Density of states near the Fermi level, formation energy, density and volume per atom across crystals of space group Imm2 that contain nitrogen

Below you'll find 12 crystals of space group Imm2 that contain nitrogen with their density of states near the Fermi level, formation energy, density and volume per atom. These are calculated values. The method was r2SCAN, run in GPAW 26.7.0.

\begin{tabular}{lrrrr}
\hline
crystal & DOS within 0.2 eV of the Fermi level (states/eV per atom) & formation energy (eV/atom) & density (g/cm³) & volume per atom (Å³) \\
\hline
Ti2Mo2CN & 0.8 & -0.6845 & 6.87 & 12.63 \\
Ti3MoN2 & 0.7 & -1.1640 & 5.94 & 12.46 \\
ZrHf3N4 & 0.2 & -1.8807 & 12.08 & 11.74 \\
Hf2Nb3C2N3 & 0.4 & -1.2162 & 10.26 & 11.35 \\
ZrHf3TiN5 & 0.3 & -1.8906 & 10.89 & 11.35 \\
Zr2TaNb2N5 & 0.4 & -1.4302 & 9.18 & 11.20 \\
Nb2CN & 0.5 & -0.8370 & 7.89 & 11.14 \\
TaNbN2 & 0.0 & -1.3364 & 11.60 & 10.80 \\
ZrTiNbN3 & 0.4 & -1.6504 & 7.03 & 10.79 \\
Hf2Ti3C2N3 & 0.3 & -1.5699 & 8.75 & 10.76 \\
TiTaNbN3 & 0.4 & -1.3705 & 9.75 & 10.32 \\
TiTaN2 & 0.7 & -1.4336 & 10.38 & 10.27 \\
\hline
\end{tabular}

ZrHf3N4 comes out with the highest density, 12.08 g/cm³. At the other end is Ti3MoN2, with 5.94 g/cm³. Crystals with a higher density mostly have a lower density of states near the Fermi level. It is a tendency, not a strict rule.

Against this, TiTaN2 has a higher density than ZrTiNbN3 (10.38 g/cm³ against 7.03 g/cm³). Its density of states near the Fermi level, 0.7 states/eV per atom, is higher than that of ZrTiNbN3, 0.4 states/eV per atom. A further case is Hf2Nb3C2N3 next to Hf2Ti3C2N3. The density is 10.26 g/cm³ for Hf2Nb3C2N3 and 8.75 g/cm³ for Hf2Ti3C2N3, which makes it higher for Hf2Nb3C2N3. The density of states near the Fermi level of Hf2Nb3C2N3, at 0.4 states/eV per atom, is still higher than that of Hf2Ti3C2N3, at 0.3 states/eV per atom. For the 4 crystals that contain hafnium, I get a mean density of 10.50 g/cm³. The remaining ones give 8.58 g/cm³.